### Computed values for point defects in crystals that contain aluminium: defect formation energy and maximum gap near the Fermi level

Calculations with PBEsol in Quantum ESPRESSO give the defect formation energy and maximum gap near the Fermi level for each of the 14 point defects in crystals that contain aluminium in the table.

| crystal | crystal structure | defect | defect formation energy (eV) | max. gap near the Fermi level (eV) |
|---|---|---|---|---|
| Li3AlGa2O6 | C2/m | Al-on-Ga antisite, cell of 36 atoms | -2.929 | 4.581 |
| LaAlO3 | Imma | O interstitial, cell of 41 atoms | 2.508 | 4.030 |
| Al2GaInO6 | R3 | In-on-Al antisite (site 2 of 2), cell of 40 atoms | 4.373 | 3.038 |
| Al2B3N5 | R3m | Al vacancy (site 2 of 2), cell of 39 atoms | 7.371 | 2.367 |
| AlGaIn2O6 | R3 | Al-on-In antisite (site 1 of 2), cell of 40 atoms | -2.913 | 2.140 |
| ZnAlGaO4 | R3m | Ga-on-Al antisite, cell of 28 atoms | 2.446 | 1.791 |
| LiAlSn2O6 | R3 | Sn vacancy (site 1 of 2), cell of 39 atoms | 9.903 | 1.715 |
| ScAlInN3 | P3m1 | Sc-on-In antisite (site 1 of 2), cell of 36 atoms | -3.650 | 1.411 |
| Al3GaAs2P2 | Cm | P-on-As antisite (next to 2 Al and 2 Ga), cell of 32 atoms | -0.220 | 1.356 |
| Al2S3 | R-3c | Al interstitial, cell of 31 atoms | 3.029 | 1.137 |
| AlGaIn2P4 | R3m | Ga-on-Al antisite, cell of 32 atoms | 0.378 | 0.800 |
| Al4GaP5 | Imm2 | Ga interstitial, cell of 31 atoms | 3.142 | 0.720 |
| AlGaInN3 | P3m1 | Al interstitial, cell of 37 atoms | 2.237 | 0.633 |
| AlGa2P3 | P3m1 | P-on-Al antisite (site 2 of 2), cell of 36 atoms | 2.826 | 0.270 |

No clear connection between the maximum gap near the Fermi level and the defect formation energy can be read from this table. Defect energies here are for neutral defects, with atoms exchanged with the pure elements.